The following data cover 10 crystals of three elements. For each, the table gives the density, volume per atom and Young's modulus, calculated with MEAM in LAMMPS.

```
crystal,structure,density (g/cm³),volume per atom (Å³),Young's modulus (GPa)
FeCoNi6,Pmm2,8.699,11.14,220
FeCo2Ni,P3m1,8.595,11.22,214
FeCoNi2,P4mm,8.583,11.23,197
Fe3CoNi8,Pmmm,8.571,11.24,239
MnFeCo6,Fm-3m,8.569,11.25,211
MnFe2Ni9,P4/mmm,8.546,11.25,223
MnFe4Ni11,Cm,8.464,11.33,209
MnFe2Ni5,C222,8.368,11.41,192
MnFe2Co,P4mm,8.046,11.64,172
Mn2Fe2Ni,Fmm2,7.843,11.87,116
```

- The highest Young's modulus in the table belongs to Fe3CoNi8 (239 GPa). The lowest Young's modulus belongs to Mn2Fe2Ni (116 GPa).
- Broadly, the volume per atom moves against the Young's modulus: a higher Young's modulus mostly goes with a smaller volume per atom.
- One exception is MnFe2Ni9. Its Young's modulus is higher than that of FeCoNi2 (223 GPa against 197 GPa), yet its volume per atom is larger (11.25 Å³ against 11.23 Å³).
- For the 6 crystals that contain manganese, the mean Young's modulus comes to 187 GPa. The remaining crystals give a mean of 218 GPa.